# Crystals of three elements and their calculated maximum atomic spin moment and degree of spin polarisation near the Fermi level

Calculations with PBE in CP2K 2026.2 supply the maximum atomic spin moment and degree of spin polarisation near the Fermi level of 15 crystals of three elements, and these values make up the table below. It should be mentioned that the crystal structures had been relaxed with PBE+D3(BJ) before these values were calculated. The mean atomic mass is given for reference. It is determined by the formula rather than by the calculations.

| crystal | structure | mean atomic mass (u) | max. spin moment of an atom (μB) | degree of spin polarisation (%) |
|---|---|---|---|---|
| Li2VF6 | P-3m1 | 19.87 | 1.1 | 100 |
| NiRhCl6 | C2 | 46.79 | 1.0 | 87 |
| ZrVS4 | P2/m | 45.07 | 1.3 | 87 |
| VPtS4 | C2/m | 62.38 | 1.5 | 72 |
| NbCrS4 | Cm | 45.52 | 0.7 | 48 |
| VWS4 | R3m | 60.50 | 0.9 | 45 |
| VMoS4 | P-6m2 | 45.86 | 0.9 | 38 |
| VTeSe | P-6m2 | 85.84 | 1.1 | 36 |
| RuWO4 | P-6m2 | 58.15 | 0.6 | 31 |
| TaReSe4 | P-6m2 | 113.84 | 0.4 | 13 |
| TaReS4 | P-6m2 | 82.57 | 0.3 | 12 |
| OsI2Br2 | Cmmm | 120.77 | 0.4 | 11 |
| TaVSe4 | P-6m2 | 91.30 | 1.3 | 10 |
| ReMoSe4 | P-6m2 | 99.67 | 0.2 | 6 |
| V3Se2S4 | P-3m1 | 48.78 | 0.7 | 1 |

The degree of spin polarisation near the Fermi level is highest for Li2VF6, which reaches 100 %, and lowest for V3Se2S4, which has 1 %. A general tendency may be observed here: the higher the degree of spin polarisation near the Fermi level, the lower, as a rule, the mean atomic mass.

Consider, as a counterexample, VTeSe and V3Se2S4. The degree of spin polarisation near the Fermi level is 36 % for VTeSe and 1 % for V3Se2S4, whereas the mean atomic mass is 85.84 u and 48.78 u, so the mean atomic mass of VTeSe is higher despite its higher degree of spin polarisation near the Fermi level. For the 5 crystals that contain selenium, the mean degree of spin polarisation near the Fermi level amounts to 13 %, compared with 53 % for the remainder of the table.